We calculated the band gap on the k-point mesh, maximum atomic spin moment and formation energy of 15 crystals of four elements with PBE+U, using VASP, and collected the results in the table below. Zero stands for any gap under 0.1 eV.

\begin{tabular}{lrrrr}
\hline
crystal & structure & gap on the k-point mesh (eV) & max. spin moment of an atom (μB) & formation energy (eV/atom) \\
\hline
GdIn4AgAu & Pnma & 0.0 & 6.96 & -0.300 \\
Gd3In2Pd6Sn3 & Pmmn & 0.0 & 6.95 & -0.727 \\
Cs2LiGdCl6 & Fm-3m & 4.8 & 6.85 & -2.518 \\
La2GdV2C6 & I4/mmm & 0.0 & 6.85 & 0.087 \\
BaEuSi4As4 & P4\_2mc & 0.0 & 6.75 & -0.501 \\
Eu2Al2Ga6Os & P4/mmm & 0.0 & 6.67 & -0.229 \\
LaNbMn2O6 & Pc & 2.0 & 4.63 & -2.862 \\
VMnCdO4 & Cmcm & 1.3 & 4.54 & -1.980 \\
MnAg2OF4 & Cmcm & 0.0 & 4.53 & -1.716 \\
Na6TiMn2F18 & P-3m1 & 3.0 & 2.97 & -3.021 \\
CsCo4Ag3F12 & Amm2 & 2.1 & 2.77 & -2.044 \\
Sr3CoPtO6 & Cc & 2.3 & 2.69 & -2.326 \\
RbK2Ni2F7 & I4/mmm & 5.7 & 1.83 & -2.715 \\
Na2NiC2O6 & R-3 & 3.9 & 1.81 & -1.893 \\
NiAgSnO4 & Imma & 0.0 & 1.69 & -1.302 \\
\hline
\end{tabular}

On average, the band gap on the k-point mesh is 3.2 eV for the 3 crystals that contain nickel and 1.3 eV for all others. Crystals with a larger band gap on the k-point mesh tend to have a lower formation energy, though not in every case. One exception is Na2NiC2O6 compared with LaNbMn2O6: Na2NiC2O6 has the larger band gap on the k-point mesh of the two (3.9 eV against 2.0 eV), yet its formation energy is higher (-1.893 eV/atom against -2.862 eV/atom).